## Results: density of states near the Fermi level and lattice parameter a of crystals of space group Fm-3m that contain oxygen

The table below lists the density of states near the Fermi level and lattice parameter a of 14 crystals of space group Fm-3m that contain oxygen, all calculated with r2SCAN in the unnamed plane-wave code. It should be kept in mind that this sort of calculation does not establish whether the crystals can be made, and some are purely hypothetical.

```json
[
  {"crystal": "Y6Al2O", "DOS within 0.2 eV of the Fermi level (states/eV per atom)": 0.9, "a (Å)": 9.57},
  {"crystal": "Sc6In2O", "DOS within 0.2 eV of the Fermi level (states/eV per atom)": 1.1, "a (Å)": 8.97},
  {"crystal": "Ba2HfTaO6", "DOS within 0.2 eV of the Fermi level (states/eV per atom)": 0.2, "a (Å)": 8.27},
  {"crystal": "Ba2FePbO6", "DOS within 0.2 eV of the Fermi level (states/eV per atom)": 0.1, "a (Å)": 8.22},
  {"crystal": "BaSrNb2O6", "DOS within 0.2 eV of the Fermi level (states/eV per atom)": 0.3, "a (Å)": 8.14},
  {"crystal": "Ba2TiTaO6", "DOS within 0.2 eV of the Fermi level (states/eV per atom)": 0.2, "a (Å)": 8.10},
  {"crystal": "KBaTa2O6", "DOS within 0.2 eV of the Fermi level (states/eV per atom)": 0.2, "a (Å)": 8.08},
  {"crystal": "KNb2BiO6", "DOS within 0.2 eV of the Fermi level (states/eV per atom)": 0.4, "a (Å)": 8.06},
  {"crystal": "SrCaNb2O6", "DOS within 0.2 eV of the Fermi level (states/eV per atom)": 0.2, "a (Å)": 8.04},
  {"crystal": "Sr2TiMoO6", "DOS within 0.2 eV of the Fermi level (states/eV per atom)": 0.3, "a (Å)": 7.88},
  {"crystal": "Sr2CrMoO6", "DOS within 0.2 eV of the Fermi level (states/eV per atom)": 0.2, "a (Å)": 7.82},
  {"crystal": "Ca2LiOsO6", "DOS within 0.2 eV of the Fermi level (states/eV per atom)": 0.4, "a (Å)": 7.63},
  {"crystal": "LiOsGe2O6", "DOS within 0.2 eV of the Fermi level (states/eV per atom)": 0.3, "a (Å)": 7.63},
  {"crystal": "LiOsSi2O6", "DOS within 0.2 eV of the Fermi level (states/eV per atom)": 0.3, "a (Å)": 7.59}
]
```

Of all the entries, Y6Al2O comes out with the largest lattice parameter a (9.57 Å) and LiOsSi2O6 with the smallest lattice parameter a (7.59 Å). The table shows no clear relationship between the lattice parameter a and the density of states near the Fermi level. The 3 crystals that contain osmium have a mean lattice parameter a of 7.62 Å, compared with 8.29 Å for the rest.